**Work function, density of states near the Fermi level, surface energy and mean nearest-neighbour distance of films that contain titanium**

For this part of the report, 11 films that contain titanium were calculated with LDA in CP2K, and their work function, density of states near the Fermi level, surface energy and mean nearest-neighbour distance are given in the table.

```
crystal       crystal structure   film  work function (eV)  DOS within 0.2 eV of the Fermi level (states/eV per atom)  surface energy (J/m²)  mean nearest-neighbour distance (Å)
TiSi2(001)                 Fddd  4.3 Å               4.215                                                       0.76                  2.181                               2.4520
Ti2C(001)                 Fd-3m  8.6 Å               3.956                                                       0.61                  2.353                               2.0524
TiNiSi2(100)               Pmmn  7.7 Å               4.781                                                       0.53                  1.649                               2.3025
TiN(110)              rock salt  7.4 Å               3.400                                                       0.49                  3.380                               1.9971
TiGe2(010)                 Fddd  8.5 Å               4.507                                                       0.50                  1.639                               2.5492
ScTiN2(010)                Pmmn  4.4 Å               2.610                                                       0.42                  1.715                               2.0519
ZrTiSi2(100)             Pmn2_1  7.4 Å               3.993                                                       0.59                  2.213                               2.4696
TiSi(001)                  Pnma  5.0 Å               4.483                                                       1.17                  2.813                               2.4341
TiMo(010)                  Cmmm  9.3 Å               5.060                                                       1.07                  2.594                               2.6062
Ti5VN6(100)                C2/m  6.3 Å               3.224                                                       0.44                  1.613                               2.0134
TiMo2S4(010)               C2/m  6.3 Å               4.954                                                       0.79                  1.387                               2.3237
```

The largest work function in the table was found for TiMo(010), at 5.060 eV, while the smallest work function was that of ScTiN2(010), at 2.610 eV. When the crystals were compared, those with a larger mean nearest-neighbour distance mostly also had a larger work function. This did not hold for ZrTiSi2(100) and TiNiSi2(100). The mean nearest-neighbour distance of ZrTiSi2(100) was larger, 2.4696 Å against 2.3025 Å, yet its work function was smaller, 3.993 eV against 4.781 eV. With a mean nearest-neighbour distance of 2.0524 Å, Ti2C(001) was almost level with ScTiN2(010), which had 2.0519 Å. The work function of the two, however, was 3.956 eV and 2.610 eV, a clear difference.